### Computed band gap and effective electron mass of crystals of space group C2/m

We look at 7 crystals of space group C2/m in this table. The band gap and effective electron mass were calculated with GLLB-SC, using GPAW 26.7.0. The structures used here come from an earlier relaxation with r2SCAN+D3(BJ). Mean atomic mass comes straight from the chemical formula, not from the calculations.

```
crystal	mean atomic mass (u)	band gap (eV)	electron mass (mₑ)
BiSbTe3	143	0.59	0.1
GaTe	99	1.61	0.2
Bi2S3	103	1.67	0.3
SbAsS3	59	1.41	0.3
GeSnSe2S2	69	0.65	0.5
W2TeS3	99	1.08	0.6
ZrSn2S6	58	1.66	0.8
```

ZrSn2S6 has the largest effective electron mass in the table, at 0.8 mₑ. BiSbTe3 has the smallest effective electron mass, at 0.1 mₑ. The effective electron mass and the mean atomic mass mostly move in opposite directions here. Where the effective electron mass is larger, the mean atomic mass is usually lower. Compare W2TeS3 with SbAsS3. The effective electron mass is 0.6 mₑ for W2TeS3 and 0.3 mₑ for SbAsS3. By the tendency, you would expect the opposite of what we find: the mean atomic mass of W2TeS3 is higher, 99 u against 59 u.